**Band gap and effective hole mass for a set of crystals of space group Pm**

For 6 crystals of space group Pm, the table gives the band gap and effective hole mass as obtained from RPBE calculations carried out with GPAW. These calculations start from structures relaxed with PBEsol, not with the method used for the properties themselves. The mean atomic mass in the table is not a result of the calculations but follows directly from the chemical formula.

```
crystal         band gap (eV)  hole mass (mₑ)  mean atomic mass (u)
ScGa3In2N6               0.65            0.59                  47.3
Al5Ga2InAs6P2            1.37            0.33                  56.3
Al5Ga2InSb2As6           0.73            0.30                  67.6
Al6Sb5As                 0.83            0.19                  70.5
Al3InSb2As2              0.75            0.19                  73.6
Zn2CdHgTe2Se2            0.39            0.12                 107.1
```

If the crystals are compared in pairs, the one with the higher mean atomic mass mostly has the smaller effective hole mass.